# Crystals that contain ruthenium: Drude plasma energy, density and volume per atom

The table lists the Drude plasma energy, density and volume per atom of 13 crystals that contain ruthenium, as calculated with PBEsol in VASP 6.6.1.

| crystal | structure | Drude plasma energy (eV) | density (g/cm³) | volume per atom (Å³) |
|---|---|---|---|---|
| Ti2RuMoN2 | Imm2 | 3.083 | 7.797 | 11.4 |
| CoRu2 | CdI2 type | 7.940 | 11.611 | 12.4 |
| AlCuIrRu | P4mm | 4.274 | 12.258 | 13.0 |
| Al3RhRu2 | Cmmm | 6.187 | 8.124 | 13.1 |
| RhRu5 | R32 | 7.214 | 12.624 | 13.3 |
| RhRu3 | Cu3Au type | 9.233 | 12.600 | 13.4 |
| Ir3Ru | Imm2 | 8.075 | 20.213 | 13.9 |
| PtRu | P4/nmm | 7.514 | 17.369 | 14.2 |
| Pt3Ru | Imm2 | 5.182 | 19.451 | 14.6 |
| AlCoRu | half-Heusler | 2.676 | 6.879 | 15.0 |
| VRuSi | half-Heusler | 4.330 | 6.600 | 15.1 |
| LaRu2P2 | I4/mmm | 4.489 | 7.849 | 17.1 |
| LaRu2As2 | I4/mmm | 3.752 | 8.918 | 18.3 |

Among the crystals listed, Ir3Ru has the highest density, at 20.213 g/cm³, and VRuSi the lowest, at 6.600 g/cm³. In most cases, the density is higher where the Drude plasma energy is higher. An exception is formed by CoRu2 and Pt3Ru: CoRu2 has the higher Drude plasma energy (7.940 eV against 5.182 eV), yet its density is lower (11.611 g/cm³ against 19.451 g/cm³).